### Bulk modulus and maximum zone-centre phonon frequency without LO shift across crystals that contain titanium

I ran PET-OMat-S calculations in UPET 0.3.1 for 18 crystals that contain titanium, and the table collects their bulk modulus and maximum zone-centre phonon frequency without LO shift.

```
crystal	structure	bulk modulus (GPa)	max. phonon at Γ, no LO shift (cm⁻¹)
Ti3Al2Ni3	Pm	128.01	390.8
HfTiC2	P6_3mc	154.89	695.4
HfTiOs2As2	Amm2	193.77	288.6
TiNi2WSi4	P2/m	159.32	422.7
TiPtSi2	Pmc2_1	136.84	389.9
Ti2TaC2N	I4mm	269.60	657.2
Ti2TaN3	R32	278.37	591.9
TiGaAu	half-Heusler	116.42	223.7
TiSi4C5	I-4m2	192.20	865.3
TiTaV2Si4	Pmm2	158.90	425.0
TiTa3Si4	Pm-3m	141.41	373.0
Ti2CrMo5N8	P3m1	309.82	627.1
Ti2NiSn	Ama2	114.80	290.4
Zr4TiN5	C2/m	232.57	520.8
Hf2TiTaO8	Pmmm	217.83	765.2
ZrTi2NbSi4	Pm	151.22	430.4
TiCo2MoSi2	Pmc2_1	207.88	459.6
Ti4Si3Ge	P2/m	122.11	373.2
```

Where the bulk modulus is higher, the maximum zone-centre phonon frequency without LO shift is usually higher too. One exception is HfTiOs2As2: its bulk modulus is higher than that of Ti3Al2Ni3 (193.77 GPa against 128.01 GPa), yet its maximum zone-centre phonon frequency without LO shift is lower (288.6 cm⁻¹ against 390.8 cm⁻¹). I also found Ti2TaN3 and TiSi4C5 going against it. With 278.37 GPa against 192.20 GPa, Ti2TaN3 has a higher bulk modulus than TiSi4C5, while its maximum zone-centre phonon frequency without LO shift of 591.9 cm⁻¹ is lower than that of TiSi4C5, which is 865.3 cm⁻¹.